# Crystals of space group P4/nmm that contain fluorine: lattice parameter c and volume per atom

The lattice parameter c and volume per atom of 14 crystals of space group P4/nmm that contain fluorine were calculated with PET-OMAD-S, using UPET, and are given in the table.

| crystal | c (Å) | volume per atom (Å³) |
|---|---|---|
| PbBrF | 7.565 | 21.699 |
| BaBrF | 7.394 | 24.648 |
| BaAgSF | 9.196 | 20.267 |
| SrAgSF | 8.908 | 18.146 |
| SrClF | 6.911 | 19.221 |
| BaAgTeF | 9.504 | 24.035 |
| BaZnSbF | 9.621 | 23.382 |
| SrZnSbF | 9.298 | 21.129 |
| CaZnSbF | 9.151 | 19.387 |
| BaIF | 7.904 | 27.989 |
| CaZnAsF | 8.682 | 16.901 |
| SrIF | 8.945 | 26.254 |
| SrZnAsF | 9.006 | 18.651 |
| BaZnAsF | 9.441 | 20.840 |

No clear relation between lattice parameter c and volume per atom shows in this table. Down the group, lattice parameter c rises at each step: CaZnAsF 8.682 Å, SrZnAsF 9.006 Å, BaZnAsF 9.441 Å. Lattice parameter c averages 9.200 Å over the 6 crystals that contain zinc and 8.291 Å over the remaining ones.